## Table of ionisation energy, electron affinity and minimum direct gap for films that contain indium

Here is what I got for 13 films that contain indium. The table lists their ionisation energy, electron affinity and minimum direct gap, all calculated with PBE+D3 in CP2K. The crystal structures come from a prior PBE relaxation.

| crystal | crystal structure | film | ionisation energy (eV) | electron affinity (eV) | minimum direct gap (eV) |
|---|---|---|---|---|---|
| GaInAs2(11-20) | R3m | 4.2 Å | 5.22 | 3.69 | 1.7 |
| Al2Ga2InSb5(100) | Imm2 | 4.5 Å | 4.91 | 3.73 | 1.3 |
| GaInBi2(11-20) | P3m1 | 9.4 Å | 4.35 | 3.86 | 0.5 |
| GaInAsP(010) | Cm | 8.2 Å | 5.25 | 3.94 | 1.3 |
| GaIn2Sb3(100) | I-4m2 | 4.6 Å | 4.71 | 3.95 | 0.8 |
| GaInSb2(11-20) | R3m | 9.1 Å | 4.59 | 3.96 | 0.8 |
| InCuSe2(110) | I-42d | 6.2 Å | 5.14 | 4.28 | 1.0 |
| In3Sb2P(11-20) | P3m1 | 6.8 Å | 4.78 | 4.29 | 0.7 |
| AlGaInN3(11-20) | P3m1 | 9.9 Å | 5.32 | 4.36 | 1.0 |
| AlInS3(10-10) | R-3 | 3.7 Å | 6.40 | 4.48 | 1.9 |
| Ga2In3P5(100) | I-4m2 | 6.1 Å | 5.24 | 4.71 | 0.9 |
| AlInO3(11-20) | R3c | 10.4 Å | 6.75 | 5.02 | 1.7 |
| InHO2(100) | Pmn2_1 | 6.7 Å | 6.68 | 5.10 | 1.6 |

Crystals with a higher ionisation energy mostly have a larger electron affinity as well, though not in every case. It doesn't hold for every pair. For GaInAs2(11-20) I get an ionisation energy of 5.22 eV and an electron affinity of 3.69 eV, for GaInSb2(11-20) an ionisation energy of 4.59 eV and an electron affinity of 3.96 eV, so GaInAs2(11-20) has the higher ionisation energy but its electron affinity is smaller. Likewise, GaInAsP(010) has a higher ionisation energy than In3Sb2P(11-20) (5.25 eV compared with 4.78 eV), and still its electron affinity is smaller, at 3.94 eV compared with 4.29 eV. With an ionisation energy of 5.22 eV for GaInAs2(11-20) and 5.24 eV for Ga2In3P5(100), the two are close, yet the electron affinity comes out at 3.69 eV and 4.71 eV.